We compute the density of states near the Fermi level, distance to the site's neighbours and change in volume per atom of 14 point defects in crystals that contain phosphorus with r2SCAN, using GPAW 26.7.0, and collect the results in the table below.

| crystal | crystal structure | defect | DOS within 0.4 eV of the Fermi level (states/eV per atom) | mean distance to neighbours (Å) | change in volume (%) |
|---|---|---|---|---|---|
| Ca2Sc2P2C | P-6m2 | 25% Ge | 0.20 | 3.002 | 1.6 |
| In2PTe | R-3m | Se-doped, cell of 28 atoms | 0.22 | 2.922 | 1.3 |
| LiFeP | P4/nmm | 25% Cu | 0.53 | 2.691 | −4.2 |
| MgCuPI | Pmm2 | 25% Te | 0.33 | 2.683 | 4.6 |
| ZrRuP | Pnma | 25% As | 0.53 | 2.671 | 2.0 |
| CuPdP | P-62m | 16.7% S | 0.41 | 2.594 | 1.3 |
| TaW2MoP4 | Pmm2 | 25% Nb | 0.41 | 2.510 | 1.2 |
| TaWMo2P4 | Amm2 | 25% S | 0.44 | 2.475 | −0.1 |
| W3Mo2P3C2 | P3m1 | 25% Ta | 0.33 | 2.420 | 1.0 |
| LiCo6P4 | P-6m2 | 12.5% Te | 0.59 | 2.419 | 5.3 |
| TiCrP | P-62m | 16.7% As | 0.61 | 2.373 | 1.9 |
| InB3P4 | P-4m2 | 25% Se | 0.30 | 2.151 | 5.0 |
| Al3In3P2N4 | P3m1 | 16.7% Ge | 0.10 | 2.106 | 1.4 |
| B3PN2 | P3m1 | C-doped, cell of 24 atoms | 0.04 | 1.628 | −0.2 |

TiCrP with 16.7% As has the highest density of states near the Fermi level in the table (0.61 states/eV per atom), and C-doped B3PN2 has the lowest density of states near the Fermi level (0.04 states/eV per atom). The entries do not reveal a consistent dependence of the change in volume per atom on the density of states near the Fermi level. For the 3 entries that contain indium, the average density of states near the Fermi level comes to 0.21 states/eV per atom, while the remaining entries average 0.40 states/eV per atom.